# A table of maximum zone-centre phonon frequency without LO shift, minimum optical phonon frequency, formation energy and volume per atom for crystals of space group P3m1

We calculated the maximum zone-centre phonon frequency without LO shift, minimum optical phonon frequency, formation energy and volume per atom for 16 crystals of space group P3m1 and collected the results in the table below. The method was LDA, and the program was the unnamed code.

```
crystal	max. phonon at Γ, no LO shift (cm⁻¹)	min. optical phonon at Γ (cm⁻¹)	formation energy (eV/atom)	volume per atom (Å³)
AlAgO2	909.8	38.63	-1.7858	11.83
GaCuO2	600.0	43.86	-1.2545	11.38
Mg8Te2Se3S3	393.7	20.73	-1.2125	25.50
ScInN2	630.7	84.32	-1.0575	14.11
VWN2	767.0	124.63	-0.8035	10.84
TiTaNbC3	674.4	120.98	-0.7782	10.45
Cd6TeSe3S2	289.3	20.28	-0.5402	26.89
Ga3AsP2	373.1	62.53	-0.3757	20.36
GaInAs2	259.1	35.25	-0.2198	24.66
In3AsP2	328.0	42.37	-0.2046	25.57
Hg8Te2Se3S3	267.3	11.36	-0.1770	27.87
TiSiC2	836.7	61.09	-0.1197	11.31
SiGe3	402.4	51.63	0.0139	21.43
Ge3Sn	274.0	36.70	0.0551	24.96
Nb2GeC	634.2	35.78	0.2102	16.32
Ta2GeC	677.3	42.57	0.2200	16.24
```

The largest volume per atom in the table belonged to Hg8Te2Se3S3, with 27.87 Å³, and the smallest to TiTaNbC3, with 10.45 Å³. As a rule, a larger volume per atom went along with a lower maximum zone-centre phonon frequency without LO shift in this table. The rule was a tendency, and it had exceptions. The trend breaks for AlAgO2 and TiTaNbC3. Although the volume per atom of AlAgO2 is larger (11.83 Å³, compared with 10.45 Å³ for TiTaNbC3), the maximum zone-centre phonon frequency without LO shift of AlAgO2 is higher (909.8 cm⁻¹, compared with 674.4 cm⁻¹). The tendency did not hold for Cd6TeSe3S2 and GaInAs2 either. Although Cd6TeSe3S2 had a larger volume per atom (26.89 Å³, compared with 24.66 Å³ for GaInAs2), its maximum zone-centre phonon frequency without LO shift (289.3 cm⁻¹) was higher than that of GaInAs2 (259.1 cm⁻¹). Averaged over the 3 crystals that contain selenium, the volume per atom was 26.75 Å³. Averaged over the others, it was 16.88 Å³. With LDA, volumes usually come out slightly smaller than measured, and densities therefore slightly too high. A calculation of this kind could not tell us whether all of these crystals can be made. Several of them exist only on paper.